### Table of elastic constant C33 and lattice parameter a for crystals of space group R3 that contain palladium

Data: elastic constant C33 and lattice parameter a of 8 crystals of space group R3 that contain palladium, each value calculated in UPET 0.3.1 with PET-MAD-S 1.6.

| crystal | C33 (GPa) | a (Å) |
|---|---|---|
| Al3GaPd4 | 230.40 | 6.8968 |
| Ga3Pd4Si | 222.39 | 6.9508 |
| Al3Pd4Sn | 212.27 | 7.0008 |
| Al3Pd4Pb | 191.96 | 7.0541 |
| Cu3Au2PdSn6 | 153.96 | 7.3268 |
| Pd4SiSn3 | 153.47 | 7.6307 |
| Cu3AuPd2Sn6 | 150.81 | 7.2452 |
| CuPdSn2 | 148.28 | 7.1601 |

Highest value of lattice parameter a: Pd4SiSn3, 7.6307 Å. Lowest value: Al3GaPd4, 6.8968 Å. Crystals with a higher elastic constant C33 mostly have a smaller lattice parameter a. Cu3Au2PdSn6 and CuPdSn2 run against this tendency. Cu3Au2PdSn6 has the higher elastic constant C33, 153.96 GPa against 148.28 GPa, but its lattice parameter a, 7.3268 Å, is larger than the 7.1601 Å of CuPdSn2. For the 5 crystals that contain tin, the lattice parameter a averages 7.2727 Å, compared with 6.9672 Å for all others.